This table gives the band gaps of 10 crystals of three elements as calculated with r2SCAN in the unnamed code. The column of mean atomic mass comes from the formula, not from the calculations.

| crystal | structure | mean atomic mass (u) | band gap (eV) |
|---|---|---|---|
| LaNi2Ge2 | I4/mmm | 80 | 0.00 |
| EuMg2Sb2 | P-3m1 | 89 | 0.13 |
| LaRh3B2 | P6/mmm | 78 | 0.00 |
| BaTiO3 | Pm | 47 | 2.74 |
| KB3H8 | Cmcm | 7 | 6.22 |
| Rb2NiO2 | I4/mmm | 52 | 1.80 |
| BaHfS3 | Pnma | 82 | 1.57 |
| CdIn2O4 | Fd-3m | 58 | 1.57 |
| TiSeS | P3m1 | 53 | 0.00 |
| SrH2O2 | Pnma | 24 | 4.80 |

Crystals with a larger band gap tend to have a lower mean atomic mass. BaHfS3 and TiSeS go against this tendency: BaHfS3 has the larger band gap (1.57 eV against 0.00 eV), yet its mean atomic mass is higher, 82 u against 53 u. A further exception is EuMg2Sb2: its band gap of 0.13 eV is larger than that of LaNi2Ge2 (0.00 eV), yet its mean atomic mass of 89 u is higher than that of LaNi2Ge2, which is 80 u.